This table holds the calculated density, volume per atom and formation energy of 13 crystals of three elements. The calculations were done in SIESTA at the revPBE level. No calculation is involved in the mean atomic mass. It is fixed by the formula.

```
crystal          structure  density (g/cm³)  volume per atom (Å³)  mean atomic mass (u)  formation energy (eV/atom)
Co3IrSi4                R3             8.46                 11.81                 60.17                      −0.546
ScCd2Ru            Heusler             8.05                 19.13                 92.71                       0.015
WMoO6                 P4mm             5.27                 14.81                 46.97                      −2.051
Y3AlN4               P-43m             4.41                 16.45                 43.72                      −1.363
Sn5Te4Se              C2/m             5.96                 32.95                118.29                      −0.343
TiTaGe4               F222             8.53                 16.85                 86.56                      −0.254
GeSnPb2               P3m1             6.55                 38.38                151.44                       0.202
GeSiO3    cubic perovskite             5.15                  9.60                 29.74                      −1.526
TaNbSb2               Imm2             9.78                 21.97                129.34                       0.024
KNbO3                 Amm2             4.34                 13.77                 36.00                      −2.450
LaAgO3    cubic perovskite             6.89                 14.20                 58.96                      −1.389
Cd2SeS              P4/mmm             6.07                 22.96                 83.96                      −0.505
CsKF2                 R-3m             3.53                 24.69                 52.50                      −2.865
```

GeSnPb2 has the largest volume per atom of all entries (38.38 Å³), while GeSiO3 has the smallest (9.60 Å³). On the whole, a higher mean atomic mass tends to come with a larger volume per atom. Co3IrSi4 and Y3AlN4 go against this tendency. With a mean atomic mass of 60.17 u, Co3IrSi4 is above Y3AlN4 (43.72 u), while the volume per atom of Co3IrSi4, 11.81 Å³, is smaller than that of Y3AlN4, 16.45 Å³. TiTaGe4 and CsKF2 form a further exception: TiTaGe4 has the higher mean atomic mass of the two (86.56 u against 52.50 u), but its volume per atom is smaller than that of CsKF2 (16.85 Å³ against 24.69 Å³).